# Films with (110) faces: band gap and electron affinity

The following table gives band gap and electron affinity for each of 8 films with (110) faces, as calculated at the optB88-vdW level in SIESTA. The crystal structures used here had been relaxed beforehand with PBEsol.

\begin{tabular}{lrrrr}
\hline
crystal & crystal structure & film & band gap (eV) & electron affinity (eV) \\
\hline
ZnSnSb2(110) & I-42d & 4.4 Å & 0.53 & 4.30 \\
InN(110) & zinc blende & 7.1 Å & 0.68 & 4.73 \\
Sc3Al2N5(110) & I4/mmm & 4.3 Å & 1.31 & 2.28 \\
Ca2Ti2MnO8(110) & C2/m & 15.6 Å & 1.74 & 3.72 \\
MgCdTe2(110) & I-42d & 9.1 Å & 2.15 & 3.58 \\
Ta2O5(110) & Cmmm & 11.1 Å & 2.28 & 4.21 \\
TaGaO4(110) & I4\_1/amd & 9.1 Å & 3.36 & 4.39 \\
SiO2(110) & – & 9 Å, O at the surface & 3.56 & 4.40 \\
\hline
\end{tabular}

Comparing the band gap with the electron affinity across the table reveals no consistent pattern. The largest electron affinity in the table belongs to InN(110), at 4.73 eV, and the smallest to Sc3Al2N5(110), at 2.28 eV.